## Band gap and mean nearest-neighbour distance of films that contain fluorine

Listed are 8 films that contain fluorine with their band gap and mean nearest-neighbour distance, as calculated with LDA in Quantum ESPRESSO 7.5.

<table>
<tr><th>crystal</th><th>crystal structure</th><th>film</th><th>band gap (eV)</th><th>mean nearest-neighbour distance (Å)</th></tr>
<tr><td>Zn3Hg3Br2F10(100)</td><td>–</td><td>10 Å, Br at the surface</td><td>0.00</td><td>2.10</td></tr>
<tr><td>TiClF(11-20)</td><td>P6_3/mmc</td><td>6.1 Å</td><td>0.00</td><td>2.11</td></tr>
<tr><td>ZnHgF4(100)</td><td>–</td><td>10 Å, F at the surface</td><td>1.29</td><td>2.05</td></tr>
<tr><td>CaHfO2F2(11-20)</td><td>R3m</td><td>3.7 Å</td><td>4.65</td><td>2.04</td></tr>
<tr><td>Cs2NaScF6(110)</td><td>Fm-3m</td><td>12.1 Å</td><td>6.10</td><td>2.20</td></tr>
<tr><td>Na2YScF8(11-20)</td><td>–</td><td>8 Å, Sc at the surface</td><td>6.44</td><td>2.07</td></tr>
<tr><td>NaYF4(11-20)</td><td>R-3m</td><td>3.8 Å</td><td>6.51</td><td>2.13</td></tr>
<tr><td>LiF(001)</td><td>rock salt</td><td>9.8 Å</td><td>7.17</td><td>1.94</td></tr>
</table>

The mean nearest-neighbour distance varies without clear regard to the band gap. The 3 crystals that contain sodium have a mean band gap of 6.35 eV, the others one of 2.62 eV.